### Table of c-axis phonon-limited resistivities at 300 K: crystals of space group I4/mmm

Below are c-axis phonon-limited resistivities at 300 K for 14 crystals of space group I4/mmm. The values come from r2SCAN calculations run in the unnamed plane-wave code. The mean atomic mass is not a calculated result. It follows from the formula.

| crystal | mean atomic mass (u) | c-axis phonon-limited resistivity at 300 K (μΩ cm) |
|---|---|---|
| Cu3Ag | 74.6 | 2.09 |
| CuAg2 | 93.1 | 2.45 |
| Cu3Pt | 96.4 | 2.56 |
| TaW5Mo2 | 161.5 | 4.70 |
| VMo2 | 80.9 | 5.08 |
| CuPd2 | 92.1 | 5.87 |
| Ta2Mo3 | 129.9 | 6.70 |
| TiGa3 | 64.3 | 12.84 |
| Ta3W2 | 182.1 | 14.23 |
| NbNi3 | 67.2 | 16.59 |
| ZrTi3N4 | 36.4 | 21.09 |
| Ta2Mo | 152.6 | 21.27 |
| Ti2Cu | 53.1 | 28.08 |
| BaRh2As2 | 98.6 | 43.80 |

No clear link between c-axis phonon-limited resistivity at 300 K and mean atomic mass appears here.